**Crystals of space group R-3m that contain sulfur: effective electron mass, effective hole mass and band gap**

This file covers 7 crystals of space group R-3m that contain sulfur. Their effective electron mass, effective hole mass and band gap are results of calculations with LDA in GPAW 26.7.0, not measured values. Mean atomic masses are included for reference. They follow from the formula of each crystal.

| crystal | electron mass (mₑ) | hole mass (mₑ) | band gap (eV) | mean atomic mass (u) |
|---|---|---|---|---|
| CsBiS2 | 0.220 | 0.65 | 1.17 | 101.5 |
| RbBiS2 | 0.223 | 0.74 | 1.26 | 89.6 |
| CsLuS2 | 0.399 | 0.46 | 1.63 | 93.0 |
| SiSn3S8 | 0.406 | 0.68 | 0.58 | 53.4 |
| LiYS2 | 0.415 | 0.83 | 1.59 | 40.0 |
| CsYS2 | 0.438 | 0.53 | 1.81 | 71.5 |
| LiAlS2 | 0.504 | 0.63 | 2.39 | 24.5 |

- The mean atomic mass and the effective electron mass broadly move in opposite directions: where the mean atomic mass is higher, the effective electron mass is usually smaller.
- One case that departs from this is CsLuS2, whose mean atomic mass of 93.0 u exceeds the 89.6 u of RbBiS2, while its effective electron mass of 0.399 mₑ is larger than the 0.223 mₑ of RbBiS2.
- LiAlS2 shows the largest effective electron mass in the set, 0.504 mₑ, while CsBiS2 shows the smallest, 0.220 mₑ.

With LDA, calculated band gaps tend to be smaller than the measured values.